**The volume per atom, Young's modulus and formation energy of crystals of space group P-6m2 that contain carbon**

For 9 crystals of space group P-6m2 that contain carbon we have calculated the volume per atom, Young's modulus and formation energy with PET-MAD-S 1.6, using UPET, and the results are collected in the following table.

```
crystal,volume per atom (Å³),Young's modulus (GPa),formation energy (eV/atom)
Hf3TiAl2C2,15.8,264.4,-0.79
Ti4AlInC2,14.4,247.6,-0.82
InTl3C3,20.0,72.3,1.40
V6AlSiC4,10.7,353.6,-0.63
TaWMo2C4,12.3,206.6,-0.14
LiIn2TlC2,18.4,40.5,0.31
Nb6AlSiC4,13.3,284.1,-0.65
TaNb6C7,11.7,206.3,-0.34
TaW2Mo2C5,10.7,487.8,-0.25
```

On the whole, crystals with a higher Young's modulus tend to have a smaller volume per atom, although the trend is not without exceptions. Looking closely, Hf3TiAl2C2 and TaNb6C7 do not fit the pattern. The Young's modulus is 264.4 GPa for Hf3TiAl2C2 and 206.3 GPa for TaNb6C7, while the volume per atom is 15.8 Å³ for Hf3TiAl2C2 and 11.7 Å³ for TaNb6C7, so the volume per atom of Hf3TiAl2C2 is larger. Splitting the table into the 3 crystals that contain indium and those that do not, we find mean values of the Young's modulus of 120.1 GPa and 300.5 GPa respectively.